# Calculated formation energy and maximum zone-centre phonon frequency without LO shift of crystals of four elements

I calculated formation energy and maximum zone-centre phonon frequency without LO shift for 8 crystals of four elements with SevenNet-0, using SevenNet 0.13.0. The results are collected in the table below.

| crystal | formation energy (eV/atom) | max. phonon at Γ, no LO shift (cm⁻¹) |
|---|---|---|
| Sc2HfPbO6 (P4/mmm) | -2.539 | 848.88 |
| Sr2NbBiO6 (Pmm2) | -2.380 | 747.30 |
| CdSi2PbO7 (C2) | -1.969 | 1011.90 |
| SiGe2SnO8 (Immm) | -1.837 | 818.34 |
| Ti3V3Si2Ge (P-6) | -0.642 | 411.57 |
| Al6CoCu4Ru (P2/m) | -0.289 | 432.37 |
| La6MgInC2 (P4/mmm) | -0.271 | 347.24 |
| CoPdW8Si2 (P422) | -0.070 | 472.06 |

On the whole, a higher maximum zone-centre phonon frequency without LO shift goes with a lower formation energy in this table. CoPdW8Si2 and Ti3V3Si2Ge are an exception. CoPdW8Si2 has the higher maximum zone-centre phonon frequency without LO shift (472.06 cm⁻¹ against 411.57 cm⁻¹). Yet its formation energy is higher, at -0.070 eV/atom against -0.642 eV/atom. Of all the crystals, CdSi2PbO7 has the highest maximum zone-centre phonon frequency without LO shift, at 1011.90 cm⁻¹, and La6MgInC2 has the lowest, at 347.24 cm⁻¹. The 4 crystals that contain oxygen have a mean maximum zone-centre phonon frequency without LO shift of 856.61 cm⁻¹. The others have a mean of 415.81 cm⁻¹.